**Crystals that contain zinc: calculated band gap, elastic constant C11 and elastic constant C13**

The band gap, elastic constant C11 and elastic constant C13 of 10 crystals that contain zinc were calculated with PBE, using GPAW, and are collected in the table.

```
crystal            band gap (eV)  C11 (GPa)  C13 (GPa)
ZnNi (P4/mmm)              0.000        230     135.91
ZnSnP2 (I-42d)             0.699        100      48.02
Zn2HgSe2S (I-4m2)          0.379         91      46.45
ZnAg2SiSe4 (I-4)           0.757         70      43.70
ZnGeAs2 (I-42d)            0.000         95      43.43
Zn2HgTeSe2 (P3m1)          0.000         75      29.10
Zn2HgTe2S (P3m1)           0.000         66      28.74
Zn3Te2Se (P6_3mc)          0.564         80      25.26
Ba3ZnP2S (P4/mmm)          0.356         64      11.11
ZnCl2 (I-42d)              4.081         13       8.43
```

Crystals with a higher elastic constant C11 tend to have a higher elastic constant C13. Comparing Zn3Te2Se with ZnAg2SiSe4 gives a counterexample. The elastic constant C11 of Zn3Te2Se (80 GPa) exceeds that of ZnAg2SiSe4 (70 GPa), while the elastic constant C13 of Zn3Te2Se (25.26 GPa) is lower than that of ZnAg2SiSe4 (43.70 GPa). ZnNi has the highest elastic constant C11 in the table (230 GPa), and ZnCl2 the lowest elastic constant C11 (13 GPa).